This table lists 12 crystals of three elements together with their density of states near the Fermi level and density, each computed with AM05 as implemented in VASP.

| crystal | DOS within 0.2 eV of the Fermi level (states/eV per atom) | density (g/cm³) |
|---|---|---|
| BaMgSi3 (I-4m2) | 0.334 | 3.8 |
| Zr4CN3 (Cmmm) | 0.295 | 7.2 |
| ZrAlCd2 (Heusler) | 0.916 | 7.3 |
| V6RuGe (Pm-3) | 0.867 | 7.6 |
| Lu2Y2O (P4/mmm) | 1.078 | 8.1 |
| Be4GaRe (F-43m) | 0.536 | 8.3 |
| HfNiSi2 (Pmn2_1) | 0.276 | 8.9 |
| PdRuO2 (R-3m) | 0.721 | 8.9 |
| CdNi3C (Pm-3m) | 0.815 | 9.0 |
| ZrRuSb (P31m) | 0.503 | 9.4 |
| FeIr2Sn3 (Cmmm) | 0.909 | 11.8 |
| Co2WMo (Cmmm) | 0.614 | 13.2 |

Across the table, the density spans from 3.8 g/cm³ in BaMgSi3 up to 13.2 g/cm³ in Co2WMo. Within this set, the density of states near the Fermi level shows no evident dependence on the density.